**Table of computed density of states near the Fermi level and formation energy for crystals that contain platinum**

Below we give the density of states near the Fermi level and formation energy for 13 crystals that contain platinum, as calculated with PBEsol in VASP 6.6.1. Unlike the other columns, the mean atomic mass is not a calculated result. It follows from the formula alone.

```json
[
  {"crystal": "TiPt6Si2 (P-6)", "mean atomic mass (u)": 142, "DOS within 0.2 eV of the Fermi level (states/eV per atom)": 0.23, "formation energy (eV/atom)": -0.663},
  {"crystal": "NiPtSiGe (Pmm2)", "mean atomic mass (u)": 89, "DOS within 0.2 eV of the Fermi level (states/eV per atom)": 0.23, "formation energy (eV/atom)": -0.411},
  {"crystal": "PtGe3TeSe3 (P4/mmm)", "mean atomic mass (u)": 97, "DOS within 0.2 eV of the Fermi level (states/eV per atom)": 0.31, "formation energy (eV/atom)": -0.132},
  {"crystal": "CoAu2PtSi4 (Pm)", "mean atomic mass (u)": 95, "DOS within 0.2 eV of the Fermi level (states/eV per atom)": 0.36, "formation energy (eV/atom)": -0.311},
  {"crystal": "Pt2W (Cmcm)", "mean atomic mass (u)": 191, "DOS within 0.2 eV of the Fermi level (states/eV per atom)": 0.42, "formation energy (eV/atom)": -0.365},
  {"crystal": "Ti3PtGe4 (Pm)", "mean atomic mass (u)": 79, "DOS within 0.2 eV of the Fermi level (states/eV per atom)": 0.51, "formation energy (eV/atom)": -0.528},
  {"crystal": "CuAu2Pt3 (C2/m)", "mean atomic mass (u)": 174, "DOS within 0.2 eV of the Fermi level (states/eV per atom)": 0.54, "formation energy (eV/atom)": -0.041},
  {"crystal": "Cr3PtTe3Se (P3m1)", "mean atomic mass (u)": 102, "DOS within 0.2 eV of the Fermi level (states/eV per atom)": 0.60, "formation energy (eV/atom)": -0.015},
  {"crystal": "NiCu2Pt (Cm)", "mean atomic mass (u)": 95, "DOS within 0.2 eV of the Fermi level (states/eV per atom)": 0.90, "formation energy (eV/atom)": -0.051},
  {"crystal": "Fe6AuPt (P4/mmm)", "mean atomic mass (u)": 91, "DOS within 0.2 eV of the Fermi level (states/eV per atom)": 1.00, "formation energy (eV/atom)": 0.047},
  {"crystal": "Pt7Sb (Fm-3m)", "mean atomic mass (u)": 186, "DOS within 0.2 eV of the Fermi level (states/eV per atom)": 1.09, "formation energy (eV/atom)": -0.110},
  {"crystal": "Co2CuPt (Pmmm)", "mean atomic mass (u)": 94, "DOS within 0.2 eV of the Fermi level (states/eV per atom)": 1.09, "formation energy (eV/atom)": 0.041},
  {"crystal": "NiPt2Re (P4/mmm)", "mean atomic mass (u)": 159, "DOS within 0.2 eV of the Fermi level (states/eV per atom)": 1.48, "formation energy (eV/atom)": 0.110}
]
```

The formation energy ranges from -0.663 eV/atom for TiPt6Si2 to 0.110 eV/atom for NiPt2Re. The density of states near the Fermi level and the formation energy follow a common trend: where the density of states near the Fermi level is higher, the formation energy is usually higher too. One exception is Ti3PtGe4: its density of states near the Fermi level is higher than that of PtGe3TeSe3 (0.51 states/eV per atom against 0.31 states/eV per atom), yet its formation energy is lower (-0.528 eV/atom against -0.132 eV/atom). Pt7Sb and Cr3PtTe3Se form another exception. Pt7Sb has the higher density of states near the Fermi level (1.09 states/eV per atom versus 0.60 states/eV per atom), yet its formation energy is lower (-0.110 eV/atom versus -0.015 eV/atom). Averaged over the 3 crystals that contain silicon, the formation energy is -0.462 eV/atom. The other crystals give a mean of -0.104 eV/atom.

The results do not establish that every crystal here can be made, and some are known only from calculations.